## A survey of net spin moment per atom and density of states near the Fermi level in crystals of space group P4mm

The table below lists the calculated net spin moment per atom and density of states near the Fermi level of 12 crystals of space group P4mm, obtained with SCAN in VASP 6.6.1. All calculations start from structures that had already been relaxed with PBEsol. The mean atomic mass is included for reference. It follows from the formula and is not an outcome of the calculations.

```
crystal     mean atomic mass (u)  net moment per atom (μB)  DOS within 0.2 eV of the Fermi level (states/eV per atom)
VCdO3                         42                       0.2                                                      0.215
BaYCuRuO5                     52                       0.0                                                      0.436
AlCoCu2                       53                       0.2                                                      0.460
MnCdFePb                     108                       1.7                                                      0.481
CoCu2Pt                       95                       0.5                                                      0.520
Co3Pd3Sb2                     92                       0.6                                                      0.588
CoAg                          83                       0.9                                                      0.624
CoNiCu2                       61                       0.6                                                      0.687
Co2Ni3Cu3                     61                       0.7                                                      0.691
MnFeCo3Pt3                   109                       1.6                                                      0.744
Mn3Co3Sn2                     72                       1.6                                                      0.787
Co3Ni3Sb2                     75                       0.5                                                      0.842
```

Broadly, crystals with a larger net spin moment per atom also tend to have a higher mean atomic mass. Not every crystal follows this pattern. Compare Mn3Co3Sn2 and CoCu2Pt, whose net spin moment per atom values are 1.6 μB and 0.5 μB, respectively. Although the net spin moment per atom of Mn3Co3Sn2 is larger, its mean atomic mass (72 u) is lower than that of CoCu2Pt (95 u). On average, the net spin moment per atom comes to 1.6 μB for the 3 crystals that contain manganese and to 0.5 μB for the others.